I calculated the defect formation energy and outward shift of the neighbours of 15 point defects in crystals that contain lead with r2SCAN, using the unnamed plane-wave code, and the values are collected below.

| crystal | crystal structure | defect | defect formation energy (eV) | mean outward shift of neighbours (Å) |
|---|---|---|---|---|
| ZrTi2Pb3O9 | Cmm2 | Zr-on-Ti antisite, cell of 30 atoms | -0.57 | 0.1 |
| HfTiPb2O6 | Pmm2 | Hf-on-Ti antisite, cell of 40 atoms | -0.95 | 0.1 |
| Ti4HgPbC2 | P-6m2 | C vacancy, cell of 31 atoms | 3.43 | 0.1 |
| Pb4TeSe3 | Cmmm | Se-on-Pb antisite (next to 4 Se and 2 Te), cell of 32 atoms | 2.17 | 0.0 |
| Ca3La3Pb2 | R-3m | Ca-on-La antisite, cell of 32 atoms | 0.18 | 0.0 |
| Ba2CaNb4PbO12 | I4/mmm | Pb-on-Ba antisite, cell of 40 atoms | 4.65 | 0.0 |
| Pb4TeS3 | Amm2 | Pb-on-Te antisite, cell of 32 atoms | 2.60 | 0.0 |
| CaRuPb2O6 | R-3 | Ca-on-Pb antisite, cell of 30 atoms | -4.01 | 0.0 |
| Ag5SnPbO6 | P312 | O vacancy, cell of 25 atoms | 1.90 | -0.1 |
| SnPb6Se6S | R3m | Se vacancy (site 2 of 6), cell of 41 atoms | 2.55 | -0.1 |
| Pb7TeSe5S | R3m | Se vacancy (site 1 of 5), cell of 41 atoms | 2.58 | -0.1 |
| CdPbAs2 | I-42d | As-on-Cd antisite, cell of 32 atoms | 1.54 | -0.1 |
| SiGe2Pb | Cm | Ge vacancy (site 3 of 4), cell of 31 atoms | 1.57 | -0.3 |
| CrPb2O5 | C2/m | O vacancy (site 3 of 4), cell of 31 atoms | 3.05 | -0.3 |
| GePb2 | I-4m2 | Ge vacancy, cell of 29 atoms | 0.67 | -0.5 |

Across these crystals, the outward shift of the neighbours shows no clear dependence on the defect formation energy. The Pb-on-Ba antisite in Ba2CaNb4PbO12 has the highest defect formation energy in the table (4.65 eV), and the Ca-on-Pb antisite in CaRuPb2O6 has the lowest defect formation energy (-4.01 eV).

I treat the defects as neutral and give their energies for exchange of atoms with the pure elements.